For 11 crystals of space group R3m, the band gap, effective electron mass and volume per atom were calculated with rev-vdW-DF2 in CP2K and are given in the table. Unlike the other columns, the mean atomic mass needs no calculation beyond the formula.

```
crystal,band gap (eV),electron mass (mₑ),mean atomic mass (u),volume per atom (Å³)
CdPb4Te4Se,0.62,0.17,153,33.24
SrCaBr3Cl,4.07,0.31,67,30.81
SrCaBr2Cl2,4.34,0.33,60,29.47
SrCaBrCl3,4.62,0.35,52,28.21
Al7Sb3As4,0.52,0.09,61,26.32
SiSnP2,0.56,0.31,52,26.17
AlIn4P5,0.67,0.06,64,25.27
Al5As3P2,1.40,0.33,42,22.36
Hf2GeN4,0.42,0.16,69,12.32
ScGaO3,1.91,0.27,33,11.83
ScAlO3,4.03,1.60,24,10.52
```

- Effective electron mass ranges from 0.06 mₑ for AlIn4P5 to 1.60 mₑ for ScAlO3.
- On the whole, sorting by band gap also sorts by effective electron mass, with some departures.
- SrCaBr3Cl and Al5As3P2 do not fit. The band gap is larger for SrCaBr3Cl (4.07 eV against 1.40 eV), while the effective electron mass of SrCaBr3Cl is smaller (0.31 mₑ against 0.33 mₑ).
- SrCaBr2Cl2 and ScAlO3 also break the trend. SrCaBr2Cl2 has the larger band gap, 4.34 eV against 4.03 eV, yet its effective electron mass is smaller than that of ScAlO3, 0.33 mₑ against 1.60 mₑ.
- Compare SrCaBr3Cl and ScAlO3: band gap 4.07 eV and 4.03 eV, effective electron mass 0.31 mₑ and 1.60 mₑ. Similar in one, clearly apart in the other.

Caution: not every crystal here is known to be makeable, and some exist only on paper.